## Calculated mean nearest-neighbour distance and density of states near the Fermi level for crystals of space group Amm2 that contain selenium

The table below lists mean nearest-neighbour distance and density of states near the Fermi level for 12 crystals of space group Amm2 that contain selenium, calculated with PBEsol in VASP. The mean atomic mass is fixed by the formula and is not an output of the calculations.

| crystal | mean nearest-neighbour distance (Å) | mean atomic mass (u) | DOS within 0.2 eV of the Fermi level (states/eV per atom) |
|---|---|---|---|
| Sc3InSe2O4 | 2.2618 | 47.16 | 0.1 |
| InSb3Se2O4 | 2.3403 | 70.20 | 0.1 |
| CdPbTeSe | 2.8294 | 131.55 | 0.1 |
| Sr2Zr2Te3Se3 | 2.8546 | 97.74 | 0.2 |
| KScPb2Se6 | 2.7336 | 97.23 | 0.2 |
| ZnHgTeSe | 2.5973 | 118.14 | 0.2 |
| MoPbSeO3 | 2.0856 | 71.69 | 0.2 |
| AuSbSeS | 2.6389 | 107.44 | 0.2 |
| CdAu2GeSe4 | 2.5035 | 111.86 | 0.4 |
| ZrTeSe5 | 2.5915 | 87.67 | 0.5 |
| TaCuSe3 | 2.4563 | 96.28 | 0.5 |
| RuPbSeO3 | 2.0747 | 72.54 | 0.6 |

Of all entries, Sr2Zr2Te3Se3 shows the largest mean nearest-neighbour distance (2.8546 Å) and RuPbSeO3 the smallest (2.0747 Å). There is a tendency for mean atomic mass and mean nearest-neighbour distance to go up together, with some exceptions. For ZnHgTeSe and Sr2Zr2Te3Se3 the order is different: ZnHgTeSe has the higher mean atomic mass (118.14 u versus 97.74 u), while its mean nearest-neighbour distance (2.5973 Å) is smaller than that of Sr2Zr2Te3Se3 (2.8546 Å).